# Point defects in crystals that contain aluminium: change in volume per atom and distance to the site's neighbours

Take 12 point defects in crystals that contain aluminium. Their change in volume per atom and distance to the site's neighbours were worked out with SevenNet-0 in SevenNet 0.13.0, and that is what the table shows.

| crystal | crystal structure | defect | change in volume (%) | mean distance to neighbours (Å) |
|---|---|---|---|---|
| LuScAl2O6 | P-3m1 | N-doped, cell of 30 atoms | 0.87 | 1.894 |
| YScAl4N6 | Cm | 8.33% C | 0.87 | 1.960 |
| ScAl2GaN4 | Pm | 6.25% O, +1.6% biaxial strain in the (001) plane | 0.27 | 2.054 |
| GaAlP2 | P-4m2 | B-doped, cell of 24 atoms | -4.44 | 2.058 |
| Al5InN6 | P3m1 | 5.56% C | 0.16 | 2.097 |
| GaAl3N4 | P3m1 | S-doped, cell of 32 atoms | 4.03 | 2.204 |
| ScZnAlO4 | R3m | Hg-doped, cell of 28 atoms | 5.28 | 2.219 |
| GaAlN2 | P-4m2 | 25% Si | 26.04 | 2.398 |
| AlGa2P3 | P3m1 | Cd-doped, cell of 36 atoms | 1.37 | 2.535 |
| AlSb | Cmc2_1 | 6.25% Te, +0.5% biaxial strain in the (11-20) plane | 0.20 | 2.767 |
| Zr2AlN | P6_3/mmc | Sn-doped, cell of 32 atoms | 0.56 | 3.158 |
| BaAl4 | Immm | 11.1% Rb, −3% biaxial strain in the (100) plane | 0.10 | 3.553 |

In this table the change in volume per atom and the distance to the site's neighbours don't show any clear relation to each other. The mean distance to the site's neighbours is 2.032 Å for the 4 crystals that contain scandium and 2.596 Å for all the rest. BaAl4 with 11.1% Rb comes out with the largest distance to the site's neighbours in the table, 3.553 Å, while N-doped LuScAl2O6 has the smallest, 1.894 Å.